This section collects the mean nearest-neighbour distance and formation energy of 8 crystals of space group P4/mmm. Every value was obtained from PET-OMat-S calculations carried out in UPET.

| crystal | mean nearest-neighbour distance (Å) | formation energy (eV/atom) |
|---|---|---|
| ReMo3 | 2.73 | 0.0284 |
| Sc2V2NiCu | 2.68 | 0.0102 |
| MnCdTe2 | 2.99 | -0.1490 |
| MnFe2Pt3 | 2.69 | -0.2689 |
| Al2NiCu | 2.52 | -0.4434 |
| VWN2 | 2.12 | -0.4479 |
| NbAlCN | 2.18 | -0.5304 |
| ScInN2 | 2.30 | -0.7937 |

Of the crystals listed, ReMo3 has the highest formation energy (0.0284 eV/atom), while the lowest formation energy belongs to ScInN2 (-0.7937 eV/atom). In these crystals, a larger mean nearest-neighbour distance generally goes along with a higher formation energy. The trend does not hold for every pair. For ScInN2 the mean nearest-neighbour distance is 2.30 Å, larger than the 2.12 Å of VWN2, but the formation energy of ScInN2 is -0.7937 eV/atom, which is lower than the -0.4479 eV/atom found for VWN2. For the 3 crystals that contain nitrogen, the formation energy averages -0.5907 eV/atom. The remaining entries average -0.1645 eV/atom.